Crystals of space group R-3m: density, maximum atomic spin moment and band gap

This table covers 6 crystals of space group R-3m. It gives their density, maximum atomic spin moment and band gap, calculated with rev-vdW-DF2. The program was VASP.

| crystal | density (g/cm³) | max. spin moment of an atom (μB) | band gap (eV) |
|---|---|---|---|
| MnBi2S4 | 6.1 | 4.3 | 0.79 |
| Mn3Te4 | 7.1 | 3.0 | 0.00 |
| Na2Co3F8 | 3.7 | 2.7 | 0.28 |
| VSeS | 4.9 | 0.5 | 0.00 |
| MnBi2Se4 | 7.1 | 4.2 | 0.46 |
| FePC | 4.5 | 1.1 | 0.00 |

In most cases a larger band gap goes with a larger maximum atomic spin moment. This is a tendency, not a law. Compare Na2Co3F8 and Mn3Te4. The band gap of Na2Co3F8 is larger: 0.28 eV against 0.00 eV. But its maximum atomic spin moment is smaller: 2.7 μB against 3.0 μB. Of the crystals listed, 3 contain manganese. Mean band gap: 0.42 eV. Mean for the remainder: 0.09 eV.